In this example, the chgnet package and CHGNet 0.3.0 were used to calculate the mean nearest-neighbour distance and density for 10 crystals of space group I-4 that contain oxygen, and the results are collected in the table below. Unlike the other columns, the mean atomic mass comes from the formula alone, not from the calculations.

| crystal | mean nearest-neighbour distance (Å) | density (g/cm³) | mean atomic mass (u) |
|---|---|---|---|
| Zr2SiGeO8 | 1.8042 | 5.406 | 34 |
| SiGeO4 | 1.6561 | 2.874 | 27 |
| AlAsO4 | 1.7152 | 2.706 | 28 |
| SrCaScVO6 | 2.0486 | 4.344 | 32 |
| BeTeO4 | 1.6746 | 3.668 | 33 |
| SrMgMoPbO6 | 2.1016 | 6.540 | 51 |
| CrAgMoBiO8 | 1.8684 | 6.058 | 49 |
| SiO2 | 1.6233 | 2.011 | 20 |
| Gd2MoSiO8 | 1.8494 | 6.318 | 47 |
| KLaZrSnO6 | 2.2018 | 5.723 | 48 |

As a general pattern, the density tends to be higher where the mean atomic mass is higher. Some crystals may not follow it. Looking closely, AlAsO4 and SiGeO4 do not fit the pattern. The mean atomic mass is 28 u for AlAsO4 and 27 u for SiGeO4, while the density is 2.706 g/cm³ for AlAsO4 and 2.874 g/cm³ for SiGeO4, so the density of AlAsO4 is lower. Compare the volumes per atom: 16.97 Å³ for AlAsO4 and 15.86 Å³ for SiGeO4. This explains why AlAsO4 is the less dense crystal even though its atoms are heavier, because density is mean atomic mass divided by volume per atom. A quick scan shows that the density ranges from 2.011 g/cm³ for SiO2 up to 6.540 g/cm³ for SrMgMoPbO6.